### A table of point defects in crystals that contain tungsten and their maximum gap near the Fermi level and outward shift of the neighbours

Below you will find 12 point defects in crystals that contain tungsten, each with its maximum gap near the Fermi level and outward shift of the neighbours. These numbers were calculated, not measured: the method is r2SCAN+rVV10, and the program is the unnamed code.

```
crystal    crystal structure                                             defect  max. gap near the Fermi level (eV)  mean outward shift of neighbours (Å)
W4Te3Se5                  Pm         Se vacancy (site 4 of 5), cell of 23 atoms                                 0.6                                -0.090
W2Se3S                  P3m1                        S vacancy, cell of 23 atoms                                 0.5                                -0.044
WSeS                  P6_3mc                       Se vacancy, cell of 23 atoms                                 0.5                                -0.063
WMoSe4                 P-6m2        Se vacancy (next to 3 Mo), cell of 23 atoms                                 0.3                                -0.043
NiWO4                   P2/c                 W-on-Ni antisite, cell of 24 atoms                                 1.1                                -0.015
WSe2                P6_3/mmc                 W-on-Se antisite, cell of 24 atoms                                 0.6                                -0.155
WTeS                   P-6m2   W-on-Te antisite (site 2 of 2), cell of 36 atoms                                 0.2                                -0.171
W4Se7S                    Pm         Se vacancy (site 3 of 7), cell of 23 atoms                                 0.5                                -0.068
WMoSe2S2                P3m1         Se vacancy (site 3 of 4), cell of 35 atoms                                 0.4                                -0.036
W4Te7Se                   Cm  Se-on-Te antisite (site 3 of 7), cell of 24 atoms                                 0.9                                -0.055
WMoTe2Se2               P3m1  Te-on-Se antisite (site 1 of 4), cell of 48 atoms                                 0.3                                 0.063
WO3                   P6/mmm          O vacancy (site 2 of 2), cell of 23 atoms                                 1.2                                 0.104
```

The outward shift of the neighbours does not follow the maximum gap near the Fermi level in any clear way for these crystals.